Table of minimum direct gaps for crystals that contain barium

The table below lists the minimum direct gaps of 14 crystals that contain barium, calculated with revPBE in GPAW. Before the calculations, each structure was relaxed using PBE. The mean atomic mass is not a result of the calculations. It follows directly from the chemical formula. These results say nothing about whether each crystal can be made, and some of the crystals are known only from calculations.

| crystal | structure | mean atomic mass (u) | minimum direct gap (eV) |
|---|---|---|---|
| Ba2SrZr3O9 | Amm2 | 52.00 | 3.5 |
| Ba2TaBiSe6 | Fm-3m | 113.84 | 0.7 |
| Ba2SrTi3O9 | Amm2 | 43.32 | 2.7 |
| BaMgC2O6 | R-3c | 28.17 | 4.6 |
| BaSrZr2O6 | P4/mmm | 50.34 | 3.5 |
| Ba2TaBiS6 | Fm-3m | 85.70 | 1.2 |
| Ba2TiPbO6 | P4mm | 62.57 | 1.4 |
| BaSrMg4Bi4 | P-3m1 | 115.81 | 0.5 |
| BaSrZr2O6 | Amm2 | 50.34 | 3.6 |
| BaSrZr2O6 | Cmmm | 50.34 | 3.4 |
| BaNa2MgP2O8 | P-3 | 28.40 | 5.5 |
| BaF2 | Pnma | 58.44 | 7.2 |
| Ba2HfTiO6 | P4mm | 59.70 | 2.5 |
| BaTiO3 | cubic perovskite | 46.64 | 1.9 |

Reading down the minimum direct gap column, the largest value is that of BaF2, 7.2 eV, and the smallest value is that of BaSrMg4Bi4, 0.5 eV. A larger minimum direct gap mostly goes with a lower mean atomic mass in this table. Compare BaF2 and Ba2SrTi3O9: the minimum direct gap is 7.2 eV for BaF2 and 2.7 eV for Ba2SrTi3O9, so BaF2 has the larger minimum direct gap. Its mean atomic mass, however, is higher: 58.44 u against 43.32 u. The tendency fails for Ba2SrZr3O9 and BaTiO3 too. Although the minimum direct gap of Ba2SrZr3O9, 3.5 eV, is larger than that of BaTiO3, 1.9 eV, the mean atomic mass of Ba2SrZr3O9, 52.00 u, is higher than that of BaTiO3, 46.64 u. Split the table into the 3 crystals that contain bismuth and the rest. The mean minimum direct gap is 0.8 eV for the first group and 3.6 eV for the second.